## Debye temperature and Poisson's ratio across a set of crystals that contain nitrogen

The workflow computed Debye temperature and Poisson's ratio for 9 crystals that contain nitrogen. It used r2SCAN as the method and the unnamed code as the program. The results are collected in the following table.

```
crystal           elastic Debye temperature (K)  Poisson's ratio
AlGaAsN (P222_1)                         467.30            0.271
YSc2N3 (Cmcm)                            775.03            0.196
Zr2HfN3 (I4/mmm)                         595.27            0.252
Sc2InN3 (P-3m1)                          688.58            0.237
MgGeN2 (P3m1)                            617.21            0.269
AlGa5N6 (R3)                             670.84            0.255
YSc4InN6 (Cm)                            720.63            0.221
ScN (rock salt)                          913.57            0.187
Ti3NbN4 (Cmmm)                           857.69            0.239
```

Of all crystals in the table, AlGaAsN has the highest Poisson's ratio, with 0.271. ScN has the lowest, with 0.187. The data show an inverse tendency. A higher Poisson's ratio generally comes with a lower Debye temperature. Compare Ti3NbN4 with YSc4InN6. The Poisson's ratio is 0.239 for Ti3NbN4 and 0.221 for YSc4InN6, so it is higher for Ti3NbN4. The Debye temperature is 857.69 K for Ti3NbN4 and 720.63 K for YSc4InN6, which is higher for Ti3NbN4. Consider the 4 crystals that contain scandium. Their Poisson's ratio averages 0.210. The remaining crystals average 0.257.